## Table of density and volume per atom for crystals that contain hydrogen

This table holds calculated density and volume per atom for 11 crystals that contain hydrogen. I ran the calculations in the unnamed code at the PBE level. I did not calculate the mean atomic mass. It follows directly from the formula of each crystal.

| crystal | density (g/cm³) | mean atomic mass (u) | volume per atom (Å³) |
|---|---|---|---|
| Ti8H (I-4m2) | 4.49 | 42.7 | 15.8 |
| Al2H (P-1) | 2.06 | 18.3 | 14.7 |
| Li3H (Cu3Au type) | 0.62 | 5.5 | 14.7 |
| Mg3H2 (R-3c) | 1.80 | 15.0 | 13.8 |
| ZrH6 (Cmm2) | 1.72 | 13.9 | 13.4 |
| HfH (zinc blende) | 11.64 | 89.7 | 12.8 |
| GaH (I4/mmm) | 4.97 | 35.4 | 11.8 |
| NbH (Pnma) | 7.49 | 47.0 | 10.4 |
| FeH2O (P4/mmm) | 3.40 | 18.5 | 9.0 |
| YbH3 (Fm-3m) | 8.91 | 44.0 | 8.2 |
| VH (P4/nmm) | 5.47 | 26.0 | 7.9 |

- As a rule, the density and the mean atomic mass rise together in this table, though not in every case.
- I note VH and Ti8H as one departure from the rule. The density of VH (5.47 g/cm³) is higher than that of Ti8H (4.49 g/cm³), and still its mean atomic mass, 26.0 u, is lower than 42.7 u.
- Ti8H is less dense than VH even though its atoms are heavier. The reason is that they take up more room, with a volume per atom of 15.8 Å³ against 7.9 Å³.
- Of the crystals listed, HfH has the highest density (11.64 g/cm³) and Li3H the lowest density (0.62 g/cm³).